**The formation energy, lattice parameter a and density of crystals of space group P6_3mc that contain tellurium**

The calculations cover 10 crystals of space group P6_3mc that contain tellurium. They were run with PBE+D3(BJ) in GPAW. The table collects the resulting formation energy, lattice parameter a and density. Mean atomic mass needs no calculation of the crystal. The formula fixes it.

```
crystal   formation energy (eV/atom)  a (Å)  density (g/cm³)  mean atomic mass (u)
GaInTeSe                     -0.3468  4.036             5.50                  97.8
HfTe2                        -0.8071  3.878             8.27                 144.6
ZrTeSe                       -0.9953  3.757             6.16                  99.3
TaTe2                        -0.3371  3.631             9.60                 145.4
MoTeSe                       -0.4660  3.380             7.73                 100.8
SnTeSe                       -0.0998  3.972             6.62                 108.4
Zn2HgTe3                     -0.2650  4.382             6.54                 119.0
Ga2TeSe                      -0.4143  3.935             5.26                  86.5
ReTeS                        -0.1159  3.228             9.73                 115.3
Zn2CdTe3                     -0.3495  4.371             5.77                 104.3
```

Zn2HgTe3 has the largest lattice parameter a here, 4.382 Å. ReTeS has the smallest, 3.228 Å. The density and the lattice parameter a tend to move in opposite directions. A higher density mostly comes with a smaller lattice parameter a. An exception appears with Zn2HgTe3 and Ga2TeSe. Of the two, Zn2HgTe3 has the higher density: 6.54 g/cm³ versus 5.26 g/cm³. Its lattice parameter a, however, is larger: 4.382 Å versus 3.935 Å.